In the table below, 9 crystals that contain platinum are listed together with their volume per atom and Fermi velocity, which were calculated with SCAN using VASP.

```
crystal     structure  volume per atom (Å³)  mean Fermi velocity (×10⁵ m/s)
InPt3      Cu3Au type                 15.67                             4.1
NbPt2          I4/mmm                 15.96                             5.1
CoPtSi   half-Heusler                 13.25                             7.4
PtSiGe   half-Heusler                 16.47                             9.3
TiAlPt2        P4/mmm                 14.30                             3.9
CuPt        NiAs type                 14.69                             2.9
NiPtRu2          P3m1                 13.10                             3.4
LiIn2Pt       Heusler                 16.93                            12.2
AgPt           P4/nmm                 15.73                             4.3
```

Of the crystals listed, LiIn2Pt has the highest Fermi velocity, at 12.2 ×10⁵ m/s, and CuPt the lowest, at 2.9 ×10⁵ m/s. A higher Fermi velocity tends to go with a larger volume per atom in this table. An exception is found in CoPtSi and InPt3: CoPtSi has the higher Fermi velocity of the two (7.4 ×10⁵ m/s against 4.1 ×10⁵ m/s), yet its volume per atom is smaller than that of InPt3 (13.25 Å³ against 15.67 Å³).